Calculated change in volume per atom, maximum gap near the Fermi level and distance to the site's neighbours of point defects in crystals that contain phosphorus

This table contains 8 point defects in crystals that contain phosphorus. Their change in volume per atom, maximum gap near the Fermi level and distance to the site's neighbours were computed with r2SCAN in VASP.

| crystal | crystal structure | defect | change in volume (%) | max. gap near the Fermi level (eV) | mean distance to neighbours (Å) |
|---|---|---|---|---|---|
| In3AsP2 | Cm | 5.56% Ru | −1.65 | 0.387 | 2.3116 |
| In5As4P | Cm | 10% Zn | −2.68 | 0.387 | 2.4478 |
| GaP | zinc blende | 25% Na | 3.95 | 1.038 | 2.7613 |
| AlGa4InP6 | R3 | Cd-doped, cell of 24 atoms | 1.68 | 1.470 | 2.5204 |
| Al2AsP | Cm | 5.56% Cd | 1.09 | 1.552 | 2.5771 |
| CdP2 | Pna2_1 | Zn-doped, cell of 24 atoms | −2.13 | 1.580 | 2.4441 |
| Al3GaP4 | Pmn2_1 | 8.33% Sn | 1.63 | 1.610 | 2.5664 |
| LiMgP | half-Heusler | Se-doped, cell of 48 atoms | 0.46 | 1.772 | 2.7283 |

With 2.7613 Å, the distance to the site's neighbours of GaP with 25% Na is the largest in the table. That of In3AsP2 with 5.56% Ru, 2.3116 Å, is the smallest. A larger change in volume per atom is in general accompanied by a larger distance to the site's neighbours. An exception is formed by Cd-doped AlGa4InP6 and Se-doped LiMgP: Cd-doped AlGa4InP6 has the larger change in volume per atom (1.68 % against 0.46 %), yet its distance to the site's neighbours is smaller (2.5204 Å against 2.7283 Å).